Calculations with PBE in VASP 6.6.1 supplied the substitution energy, change in volume per atom and distance to the site's neighbours for the 11 oxygen-doped crystals listed here.

| crystal | crystal structure | defect | substitution energy (eV) | change in volume (%) | mean distance to neighbours (Å) |
|---|---|---|---|---|---|
| TaC | WC type | O-doped, cell of 36 atoms | −4.054 | −0.2 | 2.3308 |
| Sc3InN4 | P4/mmm | O-doped, cell of 32 atoms | −2.807 | −0.3 | 2.3113 |
| YScIn2N4 | R-3m | O-doped, cell of 32 atoms | −1.874 | 0.4 | 2.3929 |
| HfTiN | Cmmm | O-doped, cell of 24 atoms | −1.406 | 0.0 | 2.2134 |
| Hf4CN3 | Pm-3m | O-doped, cell of 32 atoms | −1.185 | 0.1 | 2.3601 |
| AlGa2AsP2 | Imm2 | O-doped, cell of 30 atoms | −1.148 | −1.7 | 2.2720 |
| GaAlN2 | Cm | O-doped, cell of 36 atoms | −0.566 | 1.2 | 2.0147 |
| Li2Fe2AsP | P4mm | O-doped, cell of 24 atoms | 0.057 | −2.0 | 1.9534 |
| Sc2H3F3 | R32 | O-doped, cell of 32 atoms | 2.574 | −6.1 | 1.8735 |
| CaCuF4 | I4/mcm | O-doped, cell of 24 atoms | 3.106 | −0.7 | 1.8262 |
| Li6ClF5 | P2/m | O-doped, cell of 24 atoms | 3.987 | −2.4 | 1.9799 |

Where the substitution energy is higher, the distance to the site's neighbours is generally smaller. The tendency does not hold everywhere. For O-doped YScIn2N4, the substitution energy is −1.874 eV, above the −4.054 eV of O-doped TaC, but the distance to the site's neighbours of O-doped YScIn2N4, 2.3929 Å, is larger than that of O-doped TaC, 2.3308 Å. O-doped Hf4CN3 and O-doped Sc3InN4 form another exception: O-doped Hf4CN3 has the higher substitution energy (−1.185 eV against −2.807 eV), yet its distance to the site's neighbours of 2.3601 Å is larger than the 2.3113 Å of O-doped Sc3InN4. Those 3 crystals that contain fluorine average 1.8932 Å in distance to the site's neighbours, while the remaining ones average 2.2311 Å. The defect energies apply to neutral defects, with atoms exchanged with the pure elements.